The table below lists the work function and density of states near the Fermi level of 18 films that contain nickel, calculated with PBE in GPAW.

| crystal | crystal structure | film | work function (eV) | DOS within 0.2 eV of the Fermi level (states/eV per atom) |
|---|---|---|---|---|
| VNiH2(001) | – | 7 Å, V at the surface | 4.121 | 0.692 |
| MnFeNi2(110) | P4/mmm | 3.7 Å | 4.529 | 0.975 |
| Ni2Pd2PtSi2Ge(010) | – | 12 Å, Pt at the surface | 4.920 | 0.504 |
| NiSi(001) | P2_13 | 9.0 Å | 4.726 | 0.337 |
| Ni4As2IBr(11-20) | – | 8 Å, Br at the surface | 5.176 | 0.791 |
| CoNiPd(11-20) | P3m1 | 6.6 Å | 4.535 | 1.171 |
| Fe2Ni(10-10) | P-3m1 | 10.5 Å | 4.223 | 1.066 |
| NiPd(110) | P4/mmm | 11.5 Å | 4.936 | 1.650 |
| TiZnNiCu(110) | P4mm | 6.5 Å | 4.269 | 0.763 |
| NiCu6(100) | C2/m | 8.4 Å | 4.543 | 0.448 |
| Al3Ni2(10-10) | P-3m1 | 3.5 Å | 4.417 | 0.701 |
| NiPtTe2(10-10) | P-3m1 | 10.8 Å | 4.666 | 0.625 |
| FeNi3(100) | I4/mmm | 3.5 Å | 4.742 | 1.272 |
| CoNiSi2(010) | Pmc2_1 | 11.7 Å | 4.182 | 0.512 |
| Ti2CoNiSi2(100) | Pmn2_1 | 3.7 Å | 4.530 | 0.880 |
| Ni2Ge(001) | Pnma | 14.5 Å | 4.497 | 0.552 |
| NiRu(110) | – | 9 Å, Ru at the surface | 4.848 | 1.613 |
| Ga4Ni3(001) | C2/m | 9.3 Å | 4.376 | 0.543 |

Of the crystals in the table, Ni4As2IBr(11-20) has the largest work function (5.176 eV) and VNiH2(001) the smallest (4.121 eV). The density of states near the Fermi level does not appear to follow the work function in any consistent way across this set of crystals.

In work function, CoNiPd(11-20) and NiCu6(100) are almost equal, at 4.535 eV and 4.543 eV. In density of states near the Fermi level, by contrast, they differ distinctly, at 1.171 states/eV per atom and 0.448 states/eV per atom. Among the 3 crystals that contain palladium, the work function averages 4.797 eV, whereas the remaining crystals average 4.523 eV.